**Calculated band gap, mean nearest-neighbour distance, electron affinity and ionisation energy of films that contain indium**

Calculations with PBEsol in Quantum ESPRESSO give the band gap, mean nearest-neighbour distance, electron affinity and ionisation energy of the 11 films that contain indium listed here.

```
crystal,crystal structure,film,band gap (eV),mean nearest-neighbour distance (Å),electron affinity (eV),ionisation energy (eV)
GaIn4P5(100),Imm2,4.1 Å,1.7,2.41,3.7,5.43
AlInAs2(100),Pmn2_1,4.2 Å,1.6,2.46,3.8,5.41
GaInP2(11-20),P3m1,8.0 Å,1.6,2.38,3.8,5.44
Al2In2BAs5(010),Cm,4.0 Å,1.6,2.29,3.9,5.42
In5As4P(11-20),R3m,4.3 Å,1.5,2.56,3.6,5.16
InP(110),zinc blende,8.3 Å,1.3,2.52,4.0,5.23
AlIn2P3(010),Imm2,18.2 Å,1.2,2.42,4.1,5.28
Ga3InN4(010),Cm,8.2 Å,1.1,1.93,4.5,5.65
InCd2CuS4(100),I-42m,14.1 Å,0.7,2.37,4.2,4.94
InN(110),zinc blende,5.3 Å,0.6,2.08,4.6,5.22
AlInCu2O4(11-20),R-3m,7.7 Å,0.3,1.87,4.2,4.51
```

- The largest mean nearest-neighbour distance in the table belongs to In5As4P(11-20) (2.56 Å), the smallest to AlInCu2O4(11-20) (1.87 Å).
- On the whole, the crystals whose mean nearest-neighbour distance is larger are those whose electron affinity is smaller.
- One counterexample is InP(110), whose mean nearest-neighbour distance of 2.52 Å is larger than that of GaIn4P5(100) (2.41 Å), although its electron affinity, 4.0 eV, is larger than the 3.7 eV of GaIn4P5(100).